Density and elastic constant C11 across crystals of two elements

This table covers 14 crystals of two elements. Its columns give the density and elastic constant C11, computed with PBEsol using GPAW 26.7.0.

| crystal | structure | density (g/cm³) | C11 (GPa) |
|---|---|---|---|
| InAs | rock salt | 7.02 | 156 |
| Li3In | I4/mmm | 3.12 | 27 |
| AgI | rock salt | 7.22 | 75 |
| LiZn2 | P6/mmm | 5.31 | 135 |
| LuAu | CsCl type | 14.64 | 155 |
| YAl | CsCl type | 4.25 | 86 |
| GaF3 | R-3c | 4.45 | 88 |
| AgO | P4_2/mmc | 7.19 | 144 |
| Li3Cu | Cu3Au type | 2.33 | 35 |
| Rb2Se | antifluorite | 3.31 | 27 |
| Li3Au | Fm-3m | 5.91 | 39 |
| YPd3 | Cu3Au type | 10.13 | 207 |
| TiZn3 | Cu3Au type | 7.08 | 145 |
| TaTe4 | P4/mcc | 8.05 | 76 |

- Put the elastic constant C11 next to the density. Where the elastic constant C11 is higher, the density is mostly higher as well.
- InAs and TaTe4 break the pattern. The elastic constant C11 of InAs is higher: 156 GPa against 76 GPa. But its density is lower: 7.02 g/cm³ against 8.05 g/cm³.
- Take InAs and LuAu. The elastic constant C11 barely differs, 156 GPa versus 155 GPa. The density does differ, 7.02 g/cm³ versus 14.64 g/cm³.